Young's modulus and formation energy across a set of crystals that contain gallium

The table below lists the Young's modulus and formation energy of 9 crystals that contain gallium, all calculated with MACE-MPA-0+D3(BJ) in MACE 0.3.16.

| crystal | structure | Young's modulus (GPa) | formation energy (eV/atom) |
|---|---|---|---|
| Ga2In6Te3Se5 | Pm | 33.7 | -0.41 |
| Ga2In2TeSe3 | P3m1 | 40.3 | -0.46 |
| Ga3InTeSe3 | P3m1 | 44.4 | -0.49 |
| Ga2TeSe | R3m | 46.4 | -0.45 |
| Ga9In3Te2SeS9 | P31m | 48.7 | -0.59 |
| GaInS2 | C2/m | 57.8 | -0.65 |
| AlGa5Sb2As4 | P1 | 78.6 | -0.24 |
| Al5Ga2As7 | C2 | 93.7 | -0.40 |
| Mg2Al3GaO8 | Cm | 163.6 | -2.81 |

No crystal in the table exceeds Mg2Al3GaO8 in Young's modulus (163.6 GPa), and none falls below Ga2In6Te3Se5 (33.7 GPa). Knowing the Young's modulus of a crystal here tells us little about its formation energy. If we take only the 3 crystals that contain aluminium, we find a mean Young's modulus of 112.0 GPa, compared with 45.2 GPa for all others.

Calculations of this kind do not tell us whether all of these crystals can be made, and some of them exist only on paper.